**Computed elastic constant C44, minimum optical phonon frequency and shear modulus for crystals that contain palladium**

The elastic constant C44, minimum optical phonon frequency and shear modulus shown here for 10 crystals that contain palladium come from PBE calculations run in the unnamed plane-wave code. The mean atomic mass column comes straight from the chemical formula, not from the calculations.

```
crystal  structure  C44 (GPa)  min. optical phonon at Γ (cm⁻¹)  mean atomic mass (u)  shear modulus (GPa)
Pd2Si       I4/mmm         44                            154.2                    80                 40.6
Fe2CoPd     P4/mmm         97                            113.5                    69                 73.6
FePd          R-3m         56                            111.1                    81                 63.9
HgPd3C       Pm-3m         15                             88.8                   106                 24.4
LaAl3Pd       I4mm         47                             87.3                    65                 41.7
PdPtSn2      P-3m1         53                             85.5                   135                 34.8
Pd2BiAs      P-6m2         24                             76.1                   124                 13.6
PdSe2         Pa-3         24                             68.2                    88                 17.2
PdPtSi       P-62m         89                             47.5                   110                 53.0
ZnPd3O4      Pm-3n         22                           −272.3                    56                 34.8
```

On the whole, a higher elastic constant C44 goes along with a higher shear modulus in this table. Pd2BiAs and HgPd3C go against the trend. With 24 GPa against 15 GPa, Pd2BiAs has the higher elastic constant C44, yet its shear modulus of 13.6 GPa is lower than the 24.4 GPa of HgPd3C. Fe2CoPd comes out on top for elastic constant C44 with 97 GPa, while HgPd3C sits at the bottom with 15 GPa. Where you see a negative value in the phonon table, read it as an imaginary frequency. Any such mode tells us this form of the structure is not stable.